**Young's modulus, Debye temperature and lattice parameter a for a set of crystals of space group Pmmm that contain copper**

We consider here 6 crystals of space group Pmmm that contain copper, whose Young's modulus, Debye temperature and lattice parameter a were computed with HSE06 in the unnamed code and are listed in the table that follows. These results do not show that all of the crystals can be made. Some of them have so far been described only on paper.

```
crystal     Young's modulus (GPa)  elastic Debye temperature (K)   a (Å)
Al4CoNi2Cu                    210                         533.41  2.8264
AlNiCuIr                      237                         404.22  2.9927
InNiCuPd                      155                         332.92  3.6373
NiCuPdSn                      149                         323.60  3.7830
NiCuPd4Sn2                    143                         300.66  3.8694
NiCuPdSb                      115                         281.45  3.8422
```

- At 3.8694 Å, the lattice parameter a of NiCuPd4Sn2 is the largest in the table, whereas that of Al4CoNi2Cu, at 2.8264 Å, is the smallest.
- In most cases, the crystal with the higher Debye temperature of a given pair is the one with the smaller lattice parameter a.
- The tendency does not hold for NiCuPd4Sn2 and NiCuPdSb. Although the Debye temperature of NiCuPd4Sn2 is higher (300.66 K as against 281.45 K), its lattice parameter a of 3.8694 Å is larger than the 3.8422 Å of NiCuPdSb.